### Results for single layers: mean nearest-neighbour distance and work function

For 9 single layers, the mean nearest-neighbour distance and work function were calculated with PW91, using GPAW 26.7.0, and are collected in the table.

| crystal | mean nearest-neighbour distance (Å) | work function (eV) |
|---|---|---|
| NbSO | 2.22 | 6.04 |
| NiSBr | 2.31 | 5.54 |
| TiSe2 | 2.56 | 5.38 |
| NbWSe4 | 2.58 | 5.49 |
| TaWSe4 | 2.58 | 5.40 |
| Ti2Te3S | 2.61 | 5.24 |
| ZrTaSe4 | 2.63 | 4.99 |
| HfBiCl | 2.79 | 3.98 |
| HfTe2 | 2.90 | 4.79 |

HfTe2 shows the largest mean nearest-neighbour distance of the table and NbSO the smallest. In general, the work function is smaller where the mean nearest-neighbour distance is larger. One exception is given by NbWSe4 and TiSe2, with values of mean nearest-neighbour distance of 2.58 Å and 2.56 Å and values of work function of 5.49 eV and 5.38 eV. Here the crystal with the larger mean nearest-neighbour distance, NbWSe4, has the larger work function.